## Bulk modulus and density across crystals of space group F-43m

Tabulated are calculated bulk modulus and density (MACE-MPA-0, MACE 0.3.16) for 17 crystals of space group F-43m. The mean atomic mass requires no calculation beyond the formula.

| crystal | mean atomic mass (u) | bulk modulus (GPa) | density (g/cm³) |
|---|---|---|---|
| ScTiIr6B | 139.7 | 283.06 | 16.301 |
| YTaZnRe | 130.4 | 145.80 | 12.146 |
| TaPd5 | 118.8 | 193.37 | 12.104 |
| TiNiWMo | 96.6 | 214.70 | 10.960 |
| Ag2PdSn | 110.2 | 87.74 | 10.024 |
| TiAlCuPt | 83.4 | 164.01 | 9.509 |
| TaNb5 | 107.6 | 180.83 | 9.468 |
| NbFeCoSi | 58.9 | 286.54 | 8.057 |
| TiGaFeCo | 58.1 | 183.38 | 7.838 |
| TiCrCo4 | 55.9 | 182.27 | 7.587 |
| Sc2InPd | 77.8 | 82.14 | 6.609 |
| BaNaCePO6 | 42.7 | 134.07 | 5.472 |
| Cr4InCuS8 | 45.9 | 81.69 | 4.096 |
| MgAl4CuO8 | 23.1 | 180.08 | 3.936 |
| KLiTi4O8 | 26.1 | 129.16 | 3.578 |
| MgSc4ZnS8 | 37.6 | 71.08 | 2.905 |
| Be4TeS7 | 32.3 | 47.17 | 2.663 |

Density and bulk modulus tend to increase together across the table. The trend does not hold for YTaZnRe and NbFeCoSi: with a higher density (12.146 g/cm³ against 8.057 g/cm³), YTaZnRe has a lower bulk modulus (145.80 GPa against 286.54 GPa).

Ag2PdSn and TiCrCo4 also deviate, since Ag2PdSn has the higher density (10.024 g/cm³ vs. 7.587 g/cm³) but the lower bulk modulus (87.74 GPa vs. 182.27 GPa). NbFeCoSi has the highest bulk modulus (286.54 GPa), Be4TeS7 the lowest (47.17 GPa). Crystals that contain sulfur (3 in total) average 66.65 GPa in bulk modulus, the others 174.80 GPa.